For 7 crystals that contain indium, the formation energy and density of states near the Fermi level were calculated with PBE, using Quantum ESPRESSO. The results are collected in the following table. Unlike the other columns, the mean atomic mass was not calculated but taken from the chemical formula.

```json
[
  {"crystal": "InAu2Sb3 (P3m1)", "mean atomic mass (u)": 145.67, "formation energy (eV/atom)": 0.074, "DOS within 0.2 eV of the Fermi level (states/eV per atom)": 0.573},
  {"crystal": "InAuSb2 (C2/m)", "mean atomic mass (u)": 138.83, "formation energy (eV/atom)": -0.015, "DOS within 0.2 eV of the Fermi level (states/eV per atom)": 0.481},
  {"crystal": "InPd (CsCl type)", "mean atomic mass (u)": 110.62, "formation energy (eV/atom)": -0.493, "DOS within 0.2 eV of the Fermi level (states/eV per atom)": 0.380},
  {"crystal": "In3Ag7 (C2)", "mean atomic mass (u)": 109.95, "formation energy (eV/atom)": -0.041, "DOS within 0.2 eV of the Fermi level (states/eV per atom)": 0.264},
  {"crystal": "Ca2InAuO4 (P4/mmm)", "mean atomic mass (u)": 56.99, "formation energy (eV/atom)": -1.594, "DOS within 0.2 eV of the Fermi level (states/eV per atom)": 0.153},
  {"crystal": "InAuH2O4 (Pm)", "mean atomic mass (u)": 47.23, "formation energy (eV/atom)": -0.730, "DOS within 0.2 eV of the Fermi level (states/eV per atom)": 0.301},
  {"crystal": "VInO3 (R3c)", "mean atomic mass (u)": 42.75, "formation energy (eV/atom)": -1.831, "DOS within 0.2 eV of the Fermi level (states/eV per atom)": 0.654}
]
```

Of all the crystals listed, VInO3 had the highest density of states near the Fermi level and Ca2InAuO4 the lowest. Across these crystals, the density of states near the Fermi level did not follow the mean atomic mass in any recognisable way.